For 11 films with (11-20) faces we give the band gap, electron affinity, surface energy and mean nearest-neighbour distance. All values were computed with PBEsol using VASP 6.6.1.

```
crystal             crystal structure    film  band gap (eV)  electron affinity (eV)  surface energy (J/m²)  mean nearest-neighbour distance (Å)
Mg3P2(11-20)                    P-3m1   6.2 Å           0.66                   4.002                    1.0                                 2.55
MgBeO2(11-20)                    P3m1  10.5 Å           3.48                   1.774                    0.6                                 1.68
Ga3SbAs2(11-20)                  P3m1   8.2 Å           0.77                   4.029                    0.6                                 2.47
AlGaAsN(11-20)                   P3m1   5.4 Å           0.49                   4.618                    0.5                                 2.00
MgBeSe2(11-20)                   P3m1   5.8 Å           2.66                   3.209                    0.4                                 2.27
MgCdSe2(11-20)                   P3m1   4.3 Å           2.54                   3.593                    0.3                                 2.53
Zn2PI(11-20)                      R3m   8.1 Å           1.93                   3.531                    0.3                                 2.36
Sn5Te4Se(11-20)                  R-3m   8.8 Å           0.42                   4.059                    0.3                                 2.91
ZnHgSeS(11-20)                    R3m   6.0 Å           1.38                   4.298                    0.3                                 2.38
Zn3Cd2Te2S3(11-20)                R3m   8.2 Å           1.57                   3.851                    0.2                                 2.39
NaSnS2(11-20)                    R-3m   7.7 Å           1.18                   3.700                    0.2                                 2.58
```

Where the electron affinity is larger, the band gap is mostly smaller. Compare ZnHgSeS(11-20) with Mg3P2(11-20): the electron affinity is 4.298 eV and 4.002 eV respectively, so ZnHgSeS(11-20) has the larger electron affinity, yet its band gap is larger (1.38 eV against 0.66 eV). The band gap ranges from 0.42 eV for Sn5Te4Se(11-20) to 3.48 eV for MgBeO2(11-20). Averaged over the 4 crystals that contain magnesium, the band gap is 2.33 eV, against 1.11 eV for the rest.